Elastic constant C13, minimum direct gap, bulk modulus and electronic permittivity for a set of crystals that contain titanium

Below are 6 crystals that contain titanium with their elastic constant C13, minimum direct gap, bulk modulus and electronic permittivity, all computed with LDA using VASP 6.6.1.

| crystal | C13 (GPa) | minimum direct gap (eV) | bulk modulus (GPa) | electronic relative permittivity |
|---|---|---|---|---|
| BaTiO3 (R3m) | 56 | 2.30 | 143.65 | 6.296 |
| Ca2ZrTiS2O4 (I4mm) | 82 | 2.18 | 109.80 | 5.593 |
| MgTiO3 (R-3) | 106 | 3.61 | 191.39 | 4.764 |
| Sr2HfTiO6 (P4mm) | 98 | 2.62 | 173.39 | 5.012 |
| NaTi2BiO6 (P4mm) | 91 | 2.35 | 117.99 | 6.131 |
| TiO2 (rutile) | 173 | 1.82 | 245.38 | 8.029 |

No crystal in the table exceeds TiO2 in bulk modulus (245.38 GPa), and none falls below Ca2ZrTiS2O4 (109.80 GPa). Sorting by elastic constant C13 roughly sorts by bulk modulus as well, with higher bulk moduli mostly among crystals of higher elastic constant C13. The tendency fails for Ca2ZrTiS2O4 compared with BaTiO3. Its elastic constant C13 is higher (82 GPa against 56 GPa), but its bulk modulus is lower (109.80 GPa against 143.65 GPa).